The table lists the elastic constant C13, minimum optical phonon frequency and formation energy of 12 crystals of four elements, calculated with MACE-MPA-0 in MACE 0.3.16.

```
crystal	C13 (GPa)	min. optical phonon at Γ (cm⁻¹)	formation energy (eV/atom)
InNi3CuAg (P3m1)	74	84	0.08
WMoGeC (P3m1)	165	86	0.06
Zr3Al3Cu2Pt (P-62m)	96	94	-0.65
Ba2RuPbO6 (P4/mmm)	60	-66	-1.83
Ca2CuSbO4 (P4/mmm)	27	-150	-1.83
CsLuBr2Cl2 (R3m)	15	27	-2.05
Zn2AlGa3O8 (R-3m)	99	120	-2.14
Ca2ScAuO4 (P4/mmm)	16	-155	-2.26
Ce2AlRuO6 (P4/mmm)	130	-224	-2.66
La2Ti2TeO5 (P4/mmm)	30	-134	-2.67
MgZrAl2O6 (P4/mmm)	111	-205	-2.78
SrHfAl2O6 (P4/mmm)	104	-180	-3.05
```

Zn2AlGa3O8 has the highest minimum optical phonon frequency in the table, 120 cm⁻¹, and Ce2AlRuO6 the lowest, -224 cm⁻¹. In most cases, the crystal with the higher minimum optical phonon frequency also has the higher formation energy. This does not hold for Zn2AlGa3O8 and InNi3CuAg. The minimum optical phonon frequency of Zn2AlGa3O8, 120 cm⁻¹, exceeds the 84 cm⁻¹ of InNi3CuAg, but the formation energy of Zn2AlGa3O8 is lower: -2.14 eV/atom against 0.08 eV/atom. Likewise, La2Ti2TeO5 has a higher minimum optical phonon frequency than Ca2ScAuO4 (-134 cm⁻¹ compared with -155 cm⁻¹), whereas its formation energy is lower (-2.67 eV/atom compared with -2.26 eV/atom). The phonon table uses negative numbers to denote imaginary frequencies. An imaginary frequency means the structure is unstable in the form considered.